## Computed densities of states near the Fermi level for crystals that contain silicon

We calculated the densities of states near the Fermi level of 6 crystals that contain silicon with PW91, using PySCF 2.15.1, and collected the results in this table. The structures used here come from an earlier relaxation with LDA. No calculation is needed for the mean atomic mass, since the formula fixes it.

```
crystal,structure,mean atomic mass (u),DOS within 0.2 eV of the Fermi level (states/eV per atom)
GaSi,zinc blende,48.90,0.56
GaSi,rock salt,48.90,0.40
GaSi,NiAs type,48.90,0.41
GaSi,I-4m2,48.90,0.40
SiGe6Sn,P3m1,72.82,0.05
Si2GeC,Pmn2_1,35.20,0.13
```

The density of states near the Fermi level ranges from 0.05 states/eV per atom for SiGe6Sn up to 0.56 states/eV per atom for GaSi (zinc blende). In this table, the mean atomic mass and the density of states near the Fermi level don't seem to be related in any clear way.